### Distance to the site's neighbours and density of states near the Fermi level across point defects in crystals that contain magnesium

Here are 9 point defects in crystals that contain magnesium, each with its distance to the site's neighbours and density of states near the Fermi level. The numbers come from calculations with PBEsol, run in VASP 6.6.1.

```
crystal,crystal structure,defect,mean distance to neighbours (Å),DOS within 0.4 eV of the Fermi level (states/eV per atom)
Mg4GaBi,R-3m,14.3% Pb,2.9580,0.189
Sr4LiMg,I422,"Cu-doped, cell of 24 atoms",3.4766,1.091
MgCu2,R-3m,"Au-doped, −1.5% biaxial strain in the (111) plane, cell of 24 atoms",2.8711,0.357
MgAuSb,I-4m2,"12.5% Sn, −2% biaxial strain in the (001) plane",2.7487,0.143
Mg14SiSb,P-6m2,2.38% Li,3.1259,0.385
Mg4InSb,R-3m,"Ga-doped, cell of 24 atoms",2.7992,0.251
MgAl7,R-3m,"Au-doped, cell of 32 atoms",2.8980,0.396
MgTl,CsCl type,12.5% Sn,3.1480,0.387
Mg,hcp,4.17% Ag,3.0859,0.379
```

- In most cases, the crystals with the higher density of states near the Fermi level also show the larger distance to the site's neighbours.
- The tendency does not hold for Au-doped MgCu2 and Mg4GaBi with 14.3% Pb. Of the two, Au-doped MgCu2 has the higher density of states near the Fermi level, at 0.357 states/eV per atom compared with 0.189 states/eV per atom. But its distance to the site's neighbours of 2.8711 Å is smaller than the 2.9580 Å of Mg4GaBi with 14.3% Pb.
- Cu-doped Sr4LiMg has the highest density of states near the Fermi level in the table. The lowest belongs to MgAuSb with 12.5% Sn.